We calculated the effective electron mass, effective hole mass and band gap of 8 crystals that contain selenium with PBEsol in GPAW, and the table summarizes the results. The crystal structures had been relaxed with PBE before these calculations. Unlike the other columns, the mean atomic mass follows from the chemical formula and needs no calculation.

```
crystal,structure,electron mass (mₑ),mean atomic mass (u),hole mass (mₑ),band gap (eV)
Cd6TeSe2S3,P31m,0.065,88.0,0.173,0.39
Zn4TeSe2S,Ama2,0.095,72.4,0.218,1.00
Zn3CdSe2S2,Pm,0.101,66.3,0.251,0.73
ScBiSb2Te4Se2,Pm,0.398,116.6,0.394,0.70
Mg4Zn4TeSe7,Pm,0.118,64.9,0.452,0.92
VCu3Se3S,R3m,1.511,63.8,0.601,0.76
MgGa2Se4,I-42m,0.131,68.5,0.683,1.02
Rb4SeS4,P-43m,1.865,61.0,6.949,1.45
```

- Of all the crystals listed, Rb4SeS4 has the largest effective electron mass, at 1.865 mₑ. The smallest value belongs to Cd6TeSe2S3, at 0.065 mₑ.
- The effective hole mass and the effective electron mass tend to go together in this table: a larger effective hole mass usually comes with a larger effective electron mass.
- Mg4Zn4TeSe7 and ScBiSb2Te4Se2 go against this trend. Mg4Zn4TeSe7 has the larger effective hole mass of the two (0.452 mₑ against 0.394 mₑ), yet its effective electron mass (0.118 mₑ) is smaller than that of ScBiSb2Te4Se2 (0.398 mₑ).

Keep in mind that these calculations say nothing about whether each crystal can be made. Some of them are known only from calculations.